# Calculated minimum direct gap and electronic permittivity for a set of crystals that contain magnesium

For 16 crystals that contain magnesium, the minimum direct gap and electronic permittivity listed in the table are results of calculations carried out with the unnamed plane-wave code at the r2SCAN+D3(BJ)-ATM level.

| crystal | minimum direct gap (eV) | electronic relative permittivity |
|---|---|---|
| MgCdSn2P4 (I-4) | 1.38 | 9.154 |
| MgZn3Se4 (P3m1) | 2.11 | 5.774 |
| MgSe (rock salt) | 3.55 | 5.756 |
| Mg3ZnTe4 (P-43m) | 2.46 | 5.570 |
| MgZn3S4 (P3m1) | 2.93 | 4.969 |
| MgTe (wurtzite) | 3.24 | 4.960 |
| MgS (rock salt) | 4.77 | 4.902 |
| MgTiO3 (P4mm) | 3.71 | 3.849 |
| MgZn3O4 (P3m1) | 1.69 | 3.830 |
| MgGeO3 (Cmcm) | 3.76 | 3.636 |
| MgZnO2 (R3m) | 2.24 | 3.468 |
| MgGeO3 (R-3) | 5.06 | 3.372 |
| MgO (rock salt) | 5.79 | 2.988 |
| MgCO3 (R-3c) | 6.43 | 2.668 |
| KMgF3 (cubic perovskite) | 8.69 | 2.030 |
| NaMgF3 (cubic perovskite) | 7.56 | 1.875 |

On the whole, the minimum direct gap and the electronic permittivity move in opposite directions: where the minimum direct gap is larger, the electronic permittivity is usually lower. One pair that goes against it is MgSe and MgZn3O4. Although MgSe has the larger minimum direct gap, 3.55 eV compared with 1.69 eV, its electronic permittivity of 5.756 is higher than the 3.830 of MgZn3O4. The comparison of MgS with MgZnO2 also breaks the pattern: with 4.77 eV against 2.24 eV, MgS has the larger minimum direct gap of the two, while its electronic permittivity (4.902) is higher than that of MgZnO2 (3.468).